# Point defects in crystals that contain aluminium: maximum gap near the Fermi level and maximum shift of a host atom

The following table collects calculated maximum gap near the Fermi level and maximum shift of a host atom for 13 point defects in crystals that contain aluminium. We obtain them with r2SCAN in GPAW.

```
crystal	crystal structure	defect	max. gap near the Fermi level (eV)	max. shift of a host atom (Å)
AlF3	ReO3 type	H interstitial, cell of 33 atoms	4.74	0.01
NaAlI4	Pnma	Na vacancy, cell of 23 atoms	4.00	0.14
ScAl3N4	Pm-3m	Al-on-Sc antisite, cell of 32 atoms	3.01	0.08
Al5GaAs6	Pmm2	Al vacancy (site 3 of 3), cell of 23 atoms	1.61	0.74
AlAs	zinc blende	As vacancy, cell of 31 atoms	1.32	0.20
Al2AsP	R3m	P vacancy, cell of 27 atoms	1.17	0.51
GaAlAs2	Cm	Al vacancy (site 1 of 3), cell of 23 atoms	1.06	0.16
Al3AsP2	Imm2	P interstitial, cell of 31 atoms	1.03	1.01
Al2SbAs	R3m	Sb-on-Al antisite (next to 3 As and 1 Sb), cell of 28 atoms	0.82	0.34
Al2GaAs3	P3m1	Ga interstitial, cell of 25 atoms	0.74	0.19
Al4As3P	Pmm2	As-on-Al antisite (next to 2 As and 2 P), cell of 32 atoms	0.51	0.19
Al6As5P	Pm	Al interstitial, cell of 25 atoms	0.27	0.21
Al8As5P3	Pm	Al-on-As antisite (site 3 of 5), cell of 32 atoms	0.26	0.13
```

Of all entries, the P interstitial in Al3AsP2 has the largest maximum shift of a host atom, at 1.01 Å, and the H interstitial in AlF3 the smallest maximum shift of a host atom, at 0.01 Å. We find no clear pattern between the maximum gap near the Fermi level and the maximum shift of a host atom in these crystals. Splitting the table, we find a mean maximum shift of a host atom of 0.37 Å for the 10 crystals that contain arsenic and of 0.08 Å for all others.